Here are calculated density of states near the Fermi level and work function for 7 films that contain ruthenium. The calculations were done with optB88-vdW in CP2K 2026.2. Structure relaxation was done earlier with PBEsol, and I kept those structures here.

```
crystal,crystal structure,film,DOS within 0.2 eV of the Fermi level (states/eV per atom),work function (eV)
RhRu2(001),Cmcm,8.5 Å,1.23,5.35
AlRu3(010),Immm,6.5 Å,1.01,5.19
Ru3Re(0001),P6_3/mmc,6.4 Å,0.77,5.19
GaRu3(0001),P6_3/mmc,4.3 Å,1.16,5.07
RuMoN2(11-20),P6_3/mmc,7.1 Å,0.58,4.97
SrHfRu4Si4(010),C2/m,8.3 Å,0.70,4.44
Al4CuRu(100),I422,11.9 Å,0.49,4.35
```

Sorting by density of states near the Fermi level puts the crystals roughly, but not exactly, in order of rising work function. GaRu3(0001) does not fit the trend. Compared with Ru3Re(0001), its density of states near the Fermi level is higher (1.16 states/eV per atom against 0.77 states/eV per atom), while its work function is smaller (5.07 eV against 5.19 eV). The highest density of states near the Fermi level in the table belongs to RhRu2(001) (1.23 states/eV per atom), the lowest to Al4CuRu(100) (0.49 states/eV per atom).